Table of mean nearest-neighbour distance and band gap for crystals of space group P-4m2

10 crystals of space group P-4m2 were calculated with r2SCAN+D3(BJ) in VASP. The table gives their mean nearest-neighbour distance and band gap. Mean atomic mass comes from the formula, not from the calculations.

```
crystal   mean nearest-neighbour distance (Å)  band gap (eV)  mean atomic mass (u)
GaAlSb2                                2.6520          0.753                    85
AlGa3Sb4                               2.6471          0.719                    90
CdSnAs2                                2.6244          0.000                    95
AlInAs2                                2.5017          1.291                    73
InBSb2                                 2.4741          0.000                    92
Al2AsP                                 2.3895          1.550                    40
AlGa3P4                                2.3523          1.858                    45
Ga3AlN4                                1.9225          2.742                    37
InBN2                                  1.7793          1.150                    38
AlBN2                                  1.6906          3.631                    16
```

The mean atomic mass and the band gap tend to move in opposite directions across the table. Counterexample: AlGa3P4, mean atomic mass 45 u, band gap 1.858 eV, against InBN2, mean atomic mass 38 u, band gap 1.150 eV. The mean atomic mass is higher for AlGa3P4, the band gap larger.